The table that follows gives calculated values of density and elastic constant C13 for 15 crystals that contain nitrogen. All calculations were run in SevenNet with SevenNet-l3i5.

```
crystal    structure  density (g/cm³)  C13 (GPa)
TaMoN2         P-3m1           11.597      111.3
HfNbCN        P4/mmm           10.665      157.1
Ta3Mo3C2N         P3           12.159      203.1
Nb5C2N3         R-3m            7.850      215.1
TiSn2N2O      I4/mmm            6.630       24.3
Al2PN           P3m1            2.796       66.6
HfVN2          P-6m2           10.384      185.7
Cd3BN3        P4/mmm            6.574       61.1
Y2ScInN4        R-3m            6.046       99.5
Hf2TaC2N       P-3m1           13.454      183.3
Zr2Hf3NO4        R3m           10.765      256.6
ZnSiN2           R3m            4.705       97.7
Hf2Cr3CN4       R-3m            9.482      200.3
MgTiN2      P6_3/mmc            4.114       21.1
WMoN2         P4/mmm           12.245      263.9
```

At the upper end of the density values stands Hf2TaC2N with 13.454 g/cm³. The lower end is held by Al2PN, with 2.796 g/cm³. Crystals with a higher elastic constant C13 tend to have a higher density as well.

The tendency is not without exceptions. Thus Nb5C2N3 has a higher elastic constant C13 than TaMoN2 (215.1 GPa against 111.3 GPa), yet its density is lower: 7.850 g/cm³ compared with 11.597 g/cm³. Splitting the table, one finds a mean density of 12.403 g/cm³ among the 3 crystals that contain tantalum and of 7.688 g/cm³ among the others.